Distance to the site's neighbours, density of states near the Fermi level and change in volume per atom of point defects in crystals that contain germanium

The table lists the distance to the site's neighbours, density of states near the Fermi level and change in volume per atom of 18 point defects in crystals that contain germanium, as calculated with PBEsol in VASP 6.6.1.

```
crystal,crystal structure,defect,mean distance to neighbours (Å),DOS within 0.4 eV of the Fermi level (states/eV per atom),change in volume (%)
Hf4Co7Ge6,Im-3m,25% Ti,2.7202,0.5,-1.6
Ni4Si3Ge,R3,12.5% Fe,2.5763,0.4,-1.4
Zn3Pt3Ge2,Pm,16.7% Mg,2.6974,0.3,-0.4
Si5GeC4,Cm,"N-doped, cell of 30 atoms",1.9388,0.1,-0.6
Sr2Al2GaGe,Pmm2,"Pb-doped, cell of 24 atoms",2.6627,0.4,1.7
Ti4Si3Ge,P2/m,25% Ta,2.7888,0.6,2.0
TiGe2,Fddd,8.33% Ta,2.7807,0.4,0.1
Pt2SiGe,Pmn2_1,"Ga-doped, cell of 32 atoms",2.6742,0.2,-0.3
WSiGe,P4/mmm,12.5% Zn,2.6649,0.3,0.5
Pd2SiGe,Pmc2_1,12.5% Bi,2.7754,0.3,2.6
Ta2NbGe6,C222,16.7% Si,2.7496,0.3,-1.6
Si4GeC3,Amm2,"Ga-doped, cell of 32 atoms",2.1451,0.1,1.2
Y2MgGe2,P4/mbm,12.5% Si,2.4539,0.3,-0.3
PdGe,Pnma,"Si-doped, cell of 32 atoms",2.6035,0.3,-0.5
Si3Ge4Sn3C2,Pmm2,12.5% As,2.5216,0.2,0.4
Si5Ge2SnC2,R3m,16.7% B,2.1316,0.2,1.2
Ge3Sn,P6_3mc,25% Al,2.5152,0.2,-2.4
Mo4SiGe7,Pm,14.3% Al,2.6061,0.3,0.1
```

The distance to the site's neighbours ranges from 1.9388 Å for N-doped Si5GeC4 to 2.7888 Å for Ti4Si3Ge with 25% Ta. Where the density of states near the Fermi level is higher, the distance to the site's neighbours is usually larger too. This does not hold for Y2MgGe2 with 12.5% Si and Ga-doped Pt2SiGe. The density of states near the Fermi level of Y2MgGe2 with 12.5% Si is higher, 0.3 states/eV per atom against 0.2 states/eV per atom, while its distance to the site's neighbours is smaller, 2.4539 Å against 2.6742 Å. Ni4Si3Ge with 12.5% Fe is also an exception. Although a higher density of states near the Fermi level is recorded for Ni4Si3Ge with 12.5% Fe than for Zn3Pt3Ge2 with 16.7% Mg (0.4 states/eV per atom vs. 0.3 states/eV per atom), a smaller distance to the site's neighbours is obtained for it (2.5763 Å vs. 2.6974 Å). Averaged over the 4 crystals that contain carbon, the distance to the site's neighbours is 2.1843 Å. Over the other crystals it is 2.6621 Å.